Listed below are 9 crystals of space group Pm together with their band gap and maximum atomic spin moment, as calculated in VASP at the HSE06 level. Structural relaxation was carried out earlier with PBE and not repeated for these calculations. The column of mean atomic masses needs no calculation, since it comes straight from the formula.

| crystal | band gap (eV) | mean atomic mass (u) | max. spin moment of an atom (μB) |
|---|---|---|---|
| Li4Mn3FeAs4O16 | 2.5 | 29 | 4.61 |
| Li4MnFe3As4O16 | 2.4 | 29 | 4.61 |
| TiV2WO8 | 0.0 | 38 | 1.69 |
| Mn2ZnCdS4 | 2.0 | 52 | 4.50 |
| Ti2WMoC2N2 | 0.0 | 53 | 0.80 |
| NaLiMn2Se4 | 0.0 | 57 | 4.36 |
| Mn2ZnCdSe4 | 1.5 | 75 | 4.51 |
| NaLiMn2Te4 | 0.0 | 81 | 4.43 |
| Mn2ZnCdTe4 | 1.5 | 100 | 4.51 |

The maximum atomic spin moment and the band gap tend to rise together: a larger maximum atomic spin moment mostly goes with a larger band gap. One case running against this is Mn2ZnCdSe4, whose maximum atomic spin moment (4.51 μB) exceeds that of Mn2ZnCdS4 (4.50 μB) while its band gap (1.5 eV) is smaller than that of Mn2ZnCdS4 (2.0 eV). The crystals NaLiMn2Te4 and Mn2ZnCdTe4 have nearly the same maximum atomic spin moment (4.43 μB and 4.51 μB) but clearly different band gaps (0.0 eV and 1.5 eV). The 4 crystals that contain lithium have a mean maximum atomic spin moment of 4.50 μB, the others a mean of 3.20 μB.